**Computed Fermi velocity and mean nearest-neighbour distance for a set of crystals that contain carbon**

This section turns to 7 crystals that contain carbon, whose Fermi velocity and mean nearest-neighbour distance were computed with rev-vdW-DF2 as implemented in Quantum ESPRESSO 7.5 and are listed in the table that follows.

| crystal | structure | mean Fermi velocity (×10⁵ m/s) | mean nearest-neighbour distance (Å) |
|---|---|---|---|
| NbC | rock salt | 8.0 | 2.237 |
| SiSn2C | R3m | 7.0 | 2.164 |
| Se2C | CdI2 type | 5.8 | 2.260 |
| GePbC2 | R3m | 5.0 | 2.061 |
| TaGeSnC | P3m1 | 6.2 | 2.318 |
| YC2 | I4/mmm | 9.3 | 1.680 |
| VGeSnC | P3m1 | 5.2 | 2.199 |

For the crystals considered here, knowing the Fermi velocity says little about the mean nearest-neighbour distance, as no consistent relation between them can be seen. Within this set, TaGeSnC has the largest mean nearest-neighbour distance, at 2.318 Å, whereas YC2 has the smallest mean nearest-neighbour distance, at 1.680 Å.